For 7 films that contain antimony, the ionisation energy, band gap and electron affinity were calculated in GPAW at the PW91 level and are listed below. Prior to the calculations, each structure was relaxed with PBE.

```json
[
  {"crystal": "Al4Ga6Sb5P5(11-20)", "crystal structure": "–", "film": "9 Å, P at the surface", "ionisation energy (eV)": 4.9, "band gap (eV)": 0.53, "electron affinity (eV)": 4.4},
  {"crystal": "Sb4Te3S3(010)", "crystal structure": "C2/m", "film": "8.2 Å", "ionisation energy (eV)": 4.9, "band gap (eV)": 1.25, "electron affinity (eV)": 3.7},
  {"crystal": "Co2SbAsS2(001)", "crystal structure": "P2_1", "film": "11.5 Å", "ionisation energy (eV)": 4.8, "band gap (eV)": 0.24, "electron affinity (eV)": 4.6},
  {"crystal": "AlGa2Sb3(11-20)", "crystal structure": "P3m1", "film": "4.4 Å", "ionisation energy (eV)": 4.8, "band gap (eV)": 1.15, "electron affinity (eV)": 3.6},
  {"crystal": "Al2Ga3Sb5(11-20)", "crystal structure": "–", "film": "9 Å, Sb at the surface", "ionisation energy (eV)": 4.6, "band gap (eV)": 0.78, "electron affinity (eV)": 3.8},
  {"crystal": "InSb(110)", "crystal structure": "zinc blende", "film": "14.1 Å", "ionisation energy (eV)": 4.4, "band gap (eV)": 0.44, "electron affinity (eV)": 4.0},
  {"crystal": "In2BiSb(11-20)", "crystal structure": "R3m", "film": "7.2 Å", "ionisation energy (eV)": 4.3, "band gap (eV)": 0.26, "electron affinity (eV)": 4.0}
]
```

The largest electron affinity in the table belongs to Co2SbAsS2(001) (4.6 eV), the smallest to AlGa2Sb3(11-20) (3.6 eV). As a general tendency, a larger electron affinity goes with a smaller band gap in this table. Against the tendency, Al4Ga6Sb5P5(11-20) shows a larger electron affinity than In2BiSb(11-20) (4.4 eV vs. 4.0 eV), while its band gap is larger (0.53 eV vs. 0.26 eV).